Using VASP at the PBEsol0 level, the band gaps were computed for 14 crystals of three elements, and the table below reports them. Structural relaxation was carried out earlier with PBEsol, and the relaxed structures served as input for these calculations. No calculation is needed for the mean atomic mass, since it follows from the formula alone.

```
crystal          structure  mean atomic mass (u)  band gap (eV)
Ga3As2P              I-4m2                 65.00          2.322
Al2SbAs               P3m1                 62.66          1.780
Cu3AgO2               Cmce                 55.08          2.549
Mg2ZnTe3             I-4m2                 82.80          3.240
PbTiO3    cubic perovskite                 60.61          3.382
Hf3Sn3N8              R-3m                 71.69          1.918
In2SbAs               P3m1                106.58          0.688
Rb2MoO4               C2/m                 47.27          6.673
Y3ReO8                Cmcm                 48.41          3.455
Cs2SnI6              Fm-3m                127.33          1.348
ZrTiO4                Cmmm                 33.85          4.401
Ce2ZrO6              P-3m1                 51.94          4.200
Ga5InAs6              P3m1                 76.08          1.470
In4Sb3P              P-4m2                106.94          0.890
```

Looking at the band gap column, Rb2MoO4 stands at the top with 6.673 eV, whereas In2SbAs, at 0.688 eV, has the smallest band gap of the table. Across the table, crystals with a larger band gap mostly have a lower mean atomic mass, although the link is not strict. A counterexample appears with Mg2ZnTe3 and Al2SbAs: with 3.240 eV against 1.780 eV, Mg2ZnTe3 has the larger band gap, and still its mean atomic mass is higher, at 82.80 u compared with 62.66 u. For the 6 entries that contain oxygen, the band gap averages 4.110 eV, compared with 1.707 eV for all other entries.